# Formation energy, density and volume per atom in crystals of space group Amm2 that contain sulfur

The table lists formation energy, density and volume per atom for 10 crystals of space group Amm2 that contain sulfur. All values were calculated with rev-vdW-DF2 in VASP.

```
crystal	formation energy (eV/atom)	density (g/cm³)	volume per atom (Å³)
Pb8Se7S	-0.5781	8.0	29.073
AgAu3S8	0.0357	6.5	20.485
SnPbSeS	-0.5276	6.8	26.520
GeSnTeS	-0.3098	5.6	25.921
NbMnS4	-0.9063	4.2	18.022
AlCuS2	-0.6121	3.7	17.463
Sn2SeS	-0.5170	5.7	25.480
CdPbS2	-0.4975	6.7	23.884
GePbSeS	-0.3616	6.7	24.332
Ge2SeS	-0.2795	4.9	21.605
```

The table shows a tendency: a larger volume per atom goes mostly with a higher density. Against the trend, GeSnTeS has a larger volume per atom than CdPbS2, 25.921 Å³ against 23.884 Å³, and a density that is lower, 5.6 g/cm³ against 6.7 g/cm³. In g/cm³, density is 1.6605 times the mean atomic mass in u over the volume per atom in Å³. Mean density: 7.0 g/cm³ for the 4 crystals that contain lead, 5.1 g/cm³ for the others. Such calculations leave open whether all of these crystals can be made. Some of them exist only on paper.